Calculated values for crystals of space group R3m, elastic constant C44 and mean nearest-neighbour distance

Using PBE in VASP, we computed the elastic constant C44 and mean nearest-neighbour distance of 11 crystals of space group R3m. The table summarizes what came out. Keep in mind that these calculations say nothing about whether every crystal listed can actually be made. Some are known only on paper.

| crystal | C44 (GPa) | mean nearest-neighbour distance (Å) |
|---|---|---|
| NaAgBrCl | 5 | 2.85 |
| MgCdTe2 | 11 | 2.83 |
| MgCd4Se5 | 13 | 2.66 |
| MgCdSe2 | 13 | 2.62 |
| AlIn4As3P2 | 26 | 2.57 |
| MgHg4S5 | 14 | 2.56 |
| MgCdS2 | 16 | 2.50 |
| Mg4CdS5 | 17 | 2.47 |
| ZnCd3SeS3 | 18 | 2.47 |
| AlCuSeS | 16 | 2.29 |
| Al5As2PN2 | 39 | 2.14 |

The elastic constant C44 spans a range from 5 GPa for NaAgBrCl up to 39 GPa for Al5As2PN2. In most rows, a larger mean nearest-neighbour distance is paired with a lower elastic constant C44. Treat this as a tendency, not a rule. When AlIn4As3P2 and AlCuSeS are compared, the tendency is reversed: AlIn4As3P2 has the larger mean nearest-neighbour distance, 2.57 Å against 2.29 Å, yet its elastic constant C44 is higher, 26 GPa against 16 GPa.